We report the mean nearest-neighbour distance, maximum zone-centre phonon frequency without LO shift and minimum optical phonon frequency of 6 crystals of two elements, calculated at the PBE level with ABINIT 10.8.3.

```
crystal  structure  mean nearest-neighbour distance (Å)  max. phonon at Γ, no LO shift (cm⁻¹)  min. optical phonon at Γ (cm⁻¹)
TeSe5           C2                               2.4545                                 219.6                             47.5
HfO2      fluorite                               2.2009                                 568.4                            225.5
BaI2          Pnma                               3.5421                                  98.3                             17.0
PbF2      fluorite                               2.5950                                 238.6                             97.1
InP       wurtzite                               2.5805                                 313.8                             51.9
CaCl2     fluorite                               2.9205                                 185.9                            140.8
```

Among all entries, BaI2 has the largest mean nearest-neighbour distance at 3.5421 Å, while HfO2 has the smallest at 2.2009 Å. A higher maximum zone-centre phonon frequency without LO shift mostly goes with a smaller mean nearest-neighbour distance, though not in every case. This does not hold for PbF2 and TeSe5: PbF2 has the higher maximum zone-centre phonon frequency without LO shift (238.6 cm⁻¹ against 219.6 cm⁻¹), but its mean nearest-neighbour distance is larger (2.5950 Å against 2.4545 Å).